The table below gives the mean nearest-neighbour distance and density of 15 crystals of space group F-43m that contain oxygen, which I calculated with PET-OMat-S in UPET. The mean atomic mass column comes from the formula alone, not from the calculations.

| crystal | mean atomic mass (u) | mean nearest-neighbour distance (Å) | density (g/cm³) |
|---|---|---|---|
| BaNaZrBiO6 | 56 | 2.271 | 6.174 |
| SrCaHfBiO6 | 61 | 2.256 | 6.629 |
| BaNaHfBiO6 | 64 | 2.256 | 7.238 |
| SrEuZrHfO6 | 61 | 2.243 | 7.018 |
| BaSrMgWO6 | 53 | 2.155 | 6.539 |
| SrCaZrFeO6 | 37 | 2.136 | 4.788 |
| SrCaNbFeO6 | 37 | 2.124 | 5.022 |
| LaNbAlPbO6 | 56 | 2.105 | 7.503 |
| NaLiTi4O8 | 25 | 2.030 | 3.643 |
| Ag4WMoO8 | 60 | 2.008 | 6.563 |
| MgCdCo4O8 | 36 | 1.950 | 5.806 |
| FeNi4GeO8 | 35 | 1.900 | 5.628 |
| CsClO4 | 39 | 1.791 | 2.914 |
| HfSiO4 | 45 | 1.684 | 3.208 |
| CaSO4 | 23 | 1.604 | 1.460 |

- On the whole, the density rises with the mean nearest-neighbour distance, though not for every pair.
- The tendency does not hold for BaNaZrBiO6 and LaNbAlPbO6. Although BaNaZrBiO6 has the larger mean nearest-neighbour distance, 2.271 Å compared with 2.105 Å, its density of 6.174 g/cm³ is lower than the 7.503 g/cm³ of LaNbAlPbO6.
- There is a further exception in my results. For SrCaZrFeO6 I obtain a mean nearest-neighbour distance of 2.136 Å and a density of 4.788 g/cm³, whereas for Ag4WMoO8 the values are 2.008 Å and 6.563 g/cm³. So SrCaZrFeO6 has the larger mean nearest-neighbour distance, yet its density is lower than that of Ag4WMoO8.